**Calculated maximum atomic spin moment and density of states near the Fermi level of point defects in crystals that contain hafnium**

We calculated the maximum atomic spin moment and density of states near the Fermi level of 10 point defects in crystals that contain hafnium. The method was r2SCAN, and the program was the unnamed code. The atomic positions and cells had been relaxed with PBEsol before these runs.

| crystal | crystal structure | defect | max. spin moment of an atom (μB) | DOS within 0.4 eV of the Fermi level (states/eV per atom) |
|---|---|---|---|---|
| Hf2Mn | Fd-3m | Hf vacancy (14-fold site), cell of 23 atoms | 2.592 | 0.9 |
| HfCoNiSi2 | I-4m2 | Si-on-Co antisite, cell of 25 atoms | 0.809 | 0.4 |
| Zr2HfTi2NbN6 | Amm2 | V-doped, cell of 24 atoms | 1.461 | 0.4 |
| HfZn2 | cubic Laves | Ti-doped, cell of 24 atoms | 1.532 | 0.7 |
| Hf5VC2N4 | Cm | Ti-doped, cell of 36 atoms | 1.474 | 0.2 |
| HfCoPt6 | P4/mmm | Au-doped, cell of 32 atoms | 2.430 | 0.7 |
| Hf3VN4 | Cmmm | C-doped, cell of 32 atoms | 1.741 | 0.2 |
| HfCo2 | cubic Laves | Ni-doped, cell of 24 atoms | 1.281 | 0.8 |
| Hf2CoCu | P4/mmm | Hf-on-Co antisite, cell of 32 atoms | 1.370 | 0.8 |
| Sr2HfRuO6 | I4/m | Pb-doped, cell of 30 atoms | 1.129 | 0.2 |

The maximum atomic spin moment is largest for the Hf vacancy in Hf2Mn (2.592 μB) and smallest for the Si-on-Co antisite in HfCoNiSi2 (0.809 μB). No clear pattern connects the density of states near the Fermi level with the maximum atomic spin moment in this table.